Results for films with (100) faces, surface energy and mean nearest-neighbour distance

For 8 films with (100) faces, surface energy and mean nearest-neighbour distance were computed with PET-MAD-S 1.6, using UPET, and are collected below.

```
crystal,crystal structure,film,surface energy (J/m²),mean nearest-neighbour distance (Å)
ReW4(100),C2/m,12.9 Å,3.83,2.61
Cd6TeS5(100),C2,18.9 Å,0.45,2.54
Zn4CdTe4S(100),Imm2,6.5 Å,0.38,2.50
Ta2AsP(100),Imm2,10.1 Å,2.54,2.49
Pt2SiGe(100),Pmma,9.9 Å,0.59,2.45
GaAlAs2(100),Pmn2_1,10.1 Å,0.77,2.44
Ba2PdO3(100),Immm,5.8 Å,1.41,2.18
TaRuN(100),P4/nmm,4.5 Å,3.10,2.04
```

Of all entries, ReW4(100) comes out with the largest mean nearest-neighbour distance (2.61 Å) and TaRuN(100) with the smallest mean nearest-neighbour distance (2.04 Å). For this set, surface energy shows no obvious dependence on mean nearest-neighbour distance. Zn4CdTe4S(100) and Ta2AsP(100) have nearly the same mean nearest-neighbour distance (2.50 Å and 2.49 Å), but their surface energy differs clearly: 0.38 J/m² against 2.54 J/m².